r2SCAN+D3(BJ) calculations in VASP 6.6.1 give the mean nearest-neighbour distance and density of the 11 crystals that contain molybdenum listed here.

```
crystal     structure  mean nearest-neighbour distance (Å)  density (g/cm³)
WMo3Te8            Pm                                2.735             8.01
MoTe2          P2_1/m                                2.733             7.58
ReMoTe4            Cm                                2.686             8.53
MoTeSe           C2/m                                2.590             7.24
Mo2TeSe3         P3m1                                2.562             7.13
Mo8TeSe3         P3m1                                2.562             9.12
Re2Mo2Se7S         Cm                                2.479             7.92
NbMoSeS3         P3m1                                2.456             5.24
NbMoS4          P-3m1                                2.435             4.71
W3MoSeS7           Pm                                2.412             7.20
ReMoS4             Cc                                2.376             6.41
```

The mean nearest-neighbour distance ranges from 2.376 Å for ReMoS4 to 2.735 Å for WMo3Te8. The mean nearest-neighbour distance mostly rises with the density: a higher density tends to mean a larger mean nearest-neighbour distance. Against this tendency, Mo8TeSe3 has a higher density than MoTe2 (9.12 g/cm³ against 7.58 g/cm³) and yet a smaller mean nearest-neighbour distance (2.562 Å against 2.733 Å). Re2Mo2Se7S and MoTeSe also run against the tendency, since the density is higher for Re2Mo2Se7S (7.92 g/cm³ against 7.24 g/cm³) but the mean nearest-neighbour distance of Re2Mo2Se7S (2.479 Å) is smaller than that of MoTeSe (2.590 Å).